## Band gap on the k-point mesh and net spin moment per atom of crystals of three elements

For 8 crystals of three elements, the table gives the band gap on the k-point mesh and net spin moment per atom. These are calculated values, obtained with r2SCAN in VASP 6.6.1. The crystal structures used here had been relaxed beforehand with PBE+U. A gap below 0.1 eV counts as zero. Note the difference in origin: the mean atomic mass follows from the formula, while the other values were calculated.

<table>
<tr><th>crystal</th><th>mean atomic mass (u)</th><th>gap on the k-point mesh (eV)</th><th>net moment per atom (μB)</th></tr>
<tr><td>Fe2Ge2O7 (C2/m)</td><td>33.5</td><td>1.8</td><td>0.000</td></tr>
<tr><td>Mn7SbO12 (Cm)</td><td>34.9</td><td>0.0</td><td>1.399</td></tr>
<tr><td>RbCr3F10 (Pmma)</td><td>30.8</td><td>1.6</td><td>0.000</td></tr>
<tr><td>MnSnF4 (C2/c)</td><td>41.6</td><td>3.4</td><td>0.000</td></tr>
<tr><td>V3CdO7 (R-3)</td><td>34.3</td><td>0.6</td><td>0.000</td></tr>
<tr><td>Fe9Ni3O16 (Pmm2)</td><td>33.4</td><td>0.0</td><td>0.079</td></tr>
<tr><td>LaMnF6 (P4_2/mcm)</td><td>38.5</td><td>1.2</td><td>0.500</td></tr>
<tr><td>K2Mn4O7 (P-31m)</td><td>31.5</td><td>0.0</td><td>1.231</td></tr>
</table>

Splitting the table in two, we find a mean net spin moment per atom of 0.782 μB for the 4 crystals that contain manganese and of 0.020 μB for the rest. On the whole, the band gap on the k-point mesh is smaller where the net spin moment per atom is larger, although this is a tendency and not a strict rule. LaMnF6 and V3CdO7 go against the tendency. Although the net spin moment per atom of LaMnF6 is larger (0.500 μB versus 0.000 μB), its band gap on the k-point mesh is larger than that of V3CdO7 (1.2 eV versus 0.6 eV).